**Calculated change in volume per atom, maximum atomic spin moment and density of states near the Fermi level of point defects in crystals that contain cobalt**

This table gives 13 point defects in crystals that contain cobalt and their change in volume per atom, maximum atomic spin moment and density of states near the Fermi level. All values come from PBEsol calculations run in VASP.

```
crystal	crystal structure	defect	change in volume (%)	max. spin moment of an atom (μB)	DOS within 0.4 eV of the Fermi level (states/eV per atom)
MnCo2Si	Heusler	Al-doped, cell of 32 atoms	0.41	2.9	0.389
Al2CoRh	P4/mmm	12.5% Pd	0.44	0.4	0.405
FeCo3S8	R-3	N-doped, cell of 24 atoms	-2.70	0.7	0.477
Co2NiS4	spinel	Cr-doped, cell of 28 atoms	1.42	2.0	0.525
ZrCoNiSi2	I-4m2	Hf-doped, cell of 25 atoms	-0.30	0.4	0.652
FeCoNiPt	Pmmm	12.5% Al	0.75	2.8	0.860
Fe7Co	Im-3m	Mn-doped, cell of 32 atoms	-0.51	2.3	0.915
AlCoCu	half-Heusler	Mn-doped, cell of 24 atoms	0.11	1.1	1.000
Co5Ni4Pd	P3m1	8.33% Fe	0.14	2.5	1.085
Co3Rh	P-6m2	11.1% Pd	0.25	1.7	1.097
Co7Ir3	P3m1	4.76% Ni	0.10	1.7	1.135
Co4PdPt3	Cmmm	16.7% Ni	-2.08	1.8	1.194
CoNiSi	half-Heusler	Ge-doped, cell of 24 atoms	0.81	1.1	1.279
```

The change in volume per atom ranges from -2.70 % for N-doped FeCo3S8 to 1.42 % for Cr-doped Co2NiS4. In this table, the maximum atomic spin moment and the change in volume per atom show no clear relation. Averaged over the 5 crystals that contain nickel, the change in volume per atom is 0.56 %. Averaged over the others, it is -0.50 %.